For 11 crystals that contain tantalum we calculated the formation energy and minimum direct gap with PBE in GPAW 26.7.0. The values are set out in the following table. The mean atomic mass is derived from the formula, not from the calculations.

```
crystal     structure  formation energy (eV/atom)  mean atomic mass (u)  minimum direct gap (eV)
TaAlFe2       Heusler                      -0.446                 79.91                    0.313
ScTaPd2Ge2        R3m                      -0.571                 97.33                    1.226
ScTaPd2Si2        R3m                      -0.582                 82.49                    1.266
TaAlPb2O6      P4/mmm                      -2.161                 71.83                    1.564
TaPb2BiO6        Amm2                      -1.665                 90.03                    2.000
SrLaTaZnO6      F-43m                      -2.708                 56.89                    2.736
ScTaO4         Cmc2_1                      -3.052                 48.32                    3.440
Sc3TaO7        C222_1                      -3.251                 38.89                    3.495
LaTa2AlO8          C2                      -2.899                 54.65                    3.558
ScTaO4         P2_1/c                      -3.165                 48.32                    3.709
Sr2TaInO6       Fm-3m                      -2.623                 56.70                    4.071
```

Sr2TaInO6 shows the largest minimum direct gap in the table, at 4.071 eV, whilst TaAlFe2 shows the smallest, at 0.313 eV. There is a general tendency for the formation energy to be lower where the minimum direct gap is larger. Compare Sr2TaInO6 with ScTaO4 (Cmc2_1): minimum direct gap 4.071 eV against 3.440 eV, formation energy -2.623 eV/atom against -3.052 eV/atom. Here the larger minimum direct gap comes with a higher formation energy, contrary to the tendency. The 8 crystals that contain oxygen have a mean minimum direct gap of 3.072 eV, against 0.935 eV for the remainder.

The calculations do not indicate which of these crystals can be made. Some have so far been described only on paper.